# Computed ionisation energy, electron affinity, band gap and surface energy for a set of films that contain antimony

This entry collects ionisation energy, electron affinity, band gap and surface energy for 12 films that contain antimony. The values come from PBEsol calculations carried out in GPAW.

| crystal | crystal structure | film | ionisation energy (eV) | electron affinity (eV) | band gap (eV) | surface energy (J/m²) |
|---|---|---|---|---|---|---|
| AlSb(10-10) | wurtzite | 3.8 Å | 5.1 | 3.2 | 1.911 | 0.5 |
| In3SbAsP(010) | Cm | 4.4 Å | 5.1 | 3.6 | 1.449 | 0.4 |
| GaInSbP(11-20) | P3m1 | 4.2 Å | 5.1 | 3.7 | 1.393 | 0.3 |
| Ga5SbAs4(100) | Imm2 | 4.1 Å | 5.2 | 3.8 | 1.374 | 0.5 |
| In2SbAs(11-20) | R3m | 4.5 Å | 5.0 | 3.7 | 1.260 | 0.4 |
| Al2Ga3InSb6(10-10) | P31m | 19.7 Å | 4.6 | 4.0 | 0.602 | 0.5 |
| Ga2InSb3(11-20) | P3m1 | 8.8 Å | 4.6 | 4.0 | 0.600 | 0.5 |
| Al2Ga3Sb5(100) | Imm2 | 8.7 Å | 4.7 | 4.1 | 0.594 | 0.6 |
| InSb(110) | zinc blende | 13.9 Å | 4.5 | 4.0 | 0.533 | 0.4 |
| Ga2SbAs(11-20) | R3m | 10.4 Å | 4.7 | 4.3 | 0.452 | 0.6 |
| BiSb(11-20) | R3m | 6.7 Å | 4.5 | 4.4 | 0.179 | 0.5 |
| Bi2Sb2Te3Se3(010) | C2/m | 6.3 Å | 4.8 | 4.7 | 0.151 | 0.5 |

In terms of band gap, AlSb(10-10) comes top with 1.911 eV and Bi2Sb2Te3Se3(010) bottom with 0.151 eV. As a rule, though not always, a larger band gap comes with a smaller electron affinity. The tendency does not hold for Ga5SbAs4(100) and In2SbAs(11-20). Although Ga5SbAs4(100) has a larger band gap (1.374 eV, against 1.260 eV for In2SbAs(11-20)), its electron affinity of 3.8 eV is larger than the 3.7 eV of In2SbAs(11-20).